**Volume per atom and electron–phonon coupling constant of crystals of the CdI2 type**

Here 15 crystals of the CdI2 type are set side by side by their volume per atom and electron–phonon coupling constant. Every value was computed with PBEsol using the unnamed code.

```
crystal  volume per atom (Å³)  electron–phonon coupling λ
BaSi2                  24.449                        0.40
SrSi2                  22.722                        0.25
CaSi2                  20.854                        0.22
Ta2Nb                  17.625                        0.91
Ta2Si                  17.164                        0.51
NbW2                   16.178                        0.20
Hf2C                   16.074                        0.29
W2Mo                   15.578                        0.32
Ag2F                   14.381                        0.27
CuPt2                  13.962                        0.28
Nb2C                   13.814                        0.40
IrRu2                  13.591                        0.58
Cu2Pt                  12.823                        0.13
Cu2Rh                  12.248                        0.26
Ti2O                   11.891                        0.27
```

Comparing the electron–phonon coupling constant with the volume per atom reveals no obvious pattern among these crystals. Going down the group for one element while the rest stays fixed pushes the electron–phonon coupling constant upwards without interruption: CaSi2 0.22, SrSi2 0.25, BaSi2 0.40.